The bulk modulus and density below were calculated for 8 crystals that contain arsenic with r2SCAN+D4, using the unnamed plane-wave code. Mean atomic masses come from the formulas, not from the calculations. Calculations like these leave open whether all the crystals can be made. Some of them exist only on paper.

| crystal | structure | bulk modulus (GPa) | mean atomic mass (u) | density (g/cm³) |
|---|---|---|---|---|
| GaIn3BiAs3 | Amm2 | 52.5 | 106.0 | 6.05 |
| AlIn3BiAs3 | Amm2 | 54.3 | 100.6 | 5.77 |
| GaIn2Sb2As | P3m1 | 51.9 | 103.0 | 5.61 |
| InAs | zinc blende | 59.5 | 94.9 | 5.59 |
| GaAs | zinc blende | 74.9 | 72.3 | 5.35 |
| BAs | zinc blende | 143.8 | 42.9 | 5.26 |
| AlAs | zinc blende | 77.7 | 51.0 | 3.73 |
| Al4AsP3 | Amm2 | 88.5 | 34.5 | 2.74 |

Of all entries, GaIn3BiAs3 has the highest density (6.05 g/cm³) and Al4AsP3 the lowest density (2.74 g/cm³). A higher mean atomic mass tends to go with a higher density. Not all crystals follow this. GaIn2Sb2As has a higher mean atomic mass than AlIn3BiAs3 (103.0 u against 100.6 u) but a lower density (5.61 g/cm³ against 5.77 g/cm³). Density equals mean atomic mass over volume per atom. In u and Å³ the result times 1.6605 is the density in g/cm³. Averaged over the 3 crystals that contain aluminium, the density is 4.08 g/cm³. For the others it is 5.57 g/cm³. Down the group, the density goes up at some steps and down at others: BAs 5.26 g/cm³, AlAs 3.73 g/cm³, GaAs 5.35 g/cm³, InAs 5.59 g/cm³.